Below are calculated values of the Fermi velocity and shear modulus for 12 crystals of space group P-6m2, obtained with PBE in VASP.

| crystal | mean Fermi velocity (×10⁵ m/s) | shear modulus (GPa) |
|---|---|---|
| VWN2 | 4.30 | 224 |
| ZrWC2 | 4.88 | 149 |
| Ta2SeC | 2.91 | 140 |
| CuRu3 | 4.99 | 124 |
| WMoSb2 | 4.99 | 73 |
| GaIr2Sb | 7.29 | 60 |
| CdPt2Sn | 7.96 | 27 |
| InAg3 | 11.28 | 20 |
| TaCdSe2 | 4.10 | 19 |
| Pd2TeSe | 5.00 | 11 |
| NaAuHg | 9.69 | 9 |
| AgSn3 | 9.58 | 9 |

The shear modulus and the Fermi velocity broadly move in opposite directions: a higher shear modulus usually comes with a lower Fermi velocity. CuRu3 and TaCdSe2 go against this tendency: with a shear modulus of 124 GPa, CuRu3 exceeds TaCdSe2 (19 GPa) in this respect, yet its Fermi velocity, 4.99 ×10⁵ m/s, is higher than that of TaCdSe2, 4.10 ×10⁵ m/s.